Results for crystals that contain nitrogen, density of states near the Fermi level and volume per atom

For 13 crystals that contain nitrogen I computed the density of states near the Fermi level and volume per atom with rSCAN in GPAW 26.7.0, and the results are collected in the table below.

```
crystal  structure  DOS within 0.2 eV of the Fermi level (states/eV per atom)  volume per atom (Å³)
NbN        WC type                                                       0.09                  10.8
WN        wurtzite                                                       0.66                  11.7
WN         WC type                                                       0.50                  10.1
TaN      rock salt                                                       0.40                  10.6
VMoN2        P-3m1                                                       0.47                   9.3
CrMoN2       P-3m1                                                       0.64                   9.0
AlMoN2       P-3m1                                                       0.27                   9.1
NbN      rock salt                                                       0.47                  10.6
TiMoN2       P-3m1                                                       0.30                   9.8
B3AsN2        P3m1                                                       0.07                   8.3
NbV2N3         P-6                                                       0.26                  10.0
ZrN      rock salt                                                       0.32                  12.0
ZrN      NiAs type                                                       0.26                  12.0
```

Comparing the volume per atom with the density of states near the Fermi level row by row, no consistent pattern shows up. Taking only the 4 crystals that contain molybdenum, the average volume per atom is 9.3 Å³, compared with 10.7 Å³ for those that do not. CrMoN2 and AlMoN2 have nearly the same volume per atom (9.0 Å³ and 9.1 Å³), yet their density of states near the Fermi level differs clearly, at 0.64 states/eV per atom and 0.27 states/eV per atom.